# Calculated density and volume per atom of crystals of space group R-3m that contain oxygen

In the table below, 14 crystals of space group R-3m that contain oxygen are listed together with their density and volume per atom, which were calculated with PBE using VASP 6.6.1. It should be noted that the mean atomic mass is taken from the formula rather than from the calculations.

| crystal | density (g/cm³) | mean atomic mass (u) | volume per atom (Å³) |
|---|---|---|---|
| BaTa3O2 | 8.5 | 119 | 23.08 |
| Ta2Si2O | 10.1 | 87 | 14.31 |
| Sb2Te2O3 | 7.3 | 78 | 17.81 |
| GaBiO2 | 8.6 | 78 | 14.98 |
| Cd2SO | 6.6 | 68 | 17.06 |
| Zn4O | 6.8 | 56 | 13.63 |
| Zn3O2 | 6.6 | 46 | 11.48 |
| Cu3O2 | 5.5 | 45 | 13.38 |
| ZnGeO2 | 5.4 | 43 | 13.16 |
| SrTi2O4 | 4.8 | 35 | 12.17 |
| LiCoO2 | 5.0 | 24 | 8.17 |
| Al3O4 | 3.1 | 21 | 10.99 |
| Na3AlO3 | 1.3 | 21 | 26.93 |
| MgO | 3.5 | 20 | 9.62 |

The highest density in the table is found for Ta2Si2O (10.1 g/cm³), the lowest for Na3AlO3 (1.3 g/cm³). A higher mean atomic mass tends to go with a higher density in this table. Na3AlO3 and MgO run against this tendency. Although Na3AlO3 has the higher mean atomic mass (21 u, compared with 20 u for MgO), its density of 1.3 g/cm³ is lower than the 3.5 g/cm³ of MgO. The lower density of Na3AlO3 compared with MgO results from the room taken up by its atoms: the volume per atom is 26.93 Å³ for Na3AlO3 against 9.62 Å³ for MgO. The mean atomic mass of Na3AlO3 is in fact larger, but density is mass per volume, and the difference in volume is the greater effect.